## Sheets that contain sulfur: density of states near the Fermi level and mean nearest-neighbour distance

The table lists the density of states near the Fermi level and mean nearest-neighbour distance of 10 sheets that contain sulfur, calculated with rev-vdW-DF2 in VASP 6.6.1.

| crystal | form | DOS within 0.2 eV of the Fermi level (states/eV per atom) | mean nearest-neighbour distance (Å) |
|---|---|---|---|
| SnTeS | single layer | 0.43 | 2.7453 |
| Sn2TeSe2S | single layer | 0.21 | 2.7088 |
| Cd2Sn2TeS3 | single layer | 0.20 | 2.6982 |
| TaSeS | 2 layers | 0.81 | 2.5185 |
| TiSeS | 4 layers | 0.23 | 2.4607 |
| ReMo2Se3S3 | single layer | 0.73 | 2.4356 |
| CdSiS3 | single layer | 0.33 | 2.4307 |
| CuSnS2 | 3 layers | 0.42 | 2.4282 |
| MnGa2S4 | 2 layers | 0.31 | 2.3228 |
| NiSO | turned 180°, O over O | 0.42 | 2.0501 |

The table shows no clear relation between the density of states near the Fermi level and the mean nearest-neighbour distance. At 0.81 states/eV per atom, the density of states near the Fermi level of TaSeS is the highest in the set. Cd2Sn2TeS3 has the lowest, 0.20 states/eV per atom.